# Calculated density, volume per atom and formation energy of crystals that contain niobium

This entry covers 15 crystals that contain niobium. Their density, volume per atom and formation energy were calculated with HSE06, using VASP 6.6.1.

```
crystal             structure  density (g/cm³)  volume per atom (Å³)  formation energy (eV/atom)
NbPt                CsCl type             14.3                  16.7                       −0.33
Nb6AlPb                  Pm-3              9.1                  18.0                       −0.13
Nb4Co4SiGe3             P-43m              8.0                  14.8                       −0.48
NbRuP            half-Heusler              7.7                  16.1                       −0.81
BaNbNO2                  P4mm              6.3                  14.6                       −2.41
KNaTaNbO6                Pmmm              5.8                  12.4                       −2.69
Sr2NbAlO6               Fm-3m              5.5                  11.7                       −3.15
NbAg3Te3Se               Ima2              5.5                  33.2                       −0.41
KNbO3                    P4mm              4.6                  12.9                       −2.65
KNaNb2O6               P4/mmm              4.6                  12.4                       −2.63
NbAl3                  I4/mmm              4.6                  15.7                       −0.53
NaNbO3       cubic perovskite              4.5                  12.1                       −2.62
Ca2NbAlO6               Fm-3m              4.4                  11.2                       −3.11
CaNbNO2                  P4mm              4.4                  13.7                       −2.38
Li3NbTe3Se                R3m              3.4                  35.0                       −0.89
```

Crystals with a higher formation energy mostly have a larger volume per atom as well. The tendency has exceptions. Compare NbPt with Li3NbTe3Se. The formation energy of NbPt is higher, at −0.33 eV/atom versus −0.89 eV/atom. Its volume per atom, at 16.7 Å³ versus 35.0 Å³, is smaller all the same.

Nb4Co4SiGe3 too goes against the tendency when set beside NbRuP. It has the higher formation energy of the two, −0.48 eV/atom compared with −0.81 eV/atom for NbRuP. Its volume per atom, 14.8 Å³, is smaller than the 16.1 Å³ found for NbRuP. Of all entries, Nb6AlPb shows the highest formation energy (−0.13 eV/atom). The lowest formation energy belongs to Sr2NbAlO6 (−3.15 eV/atom).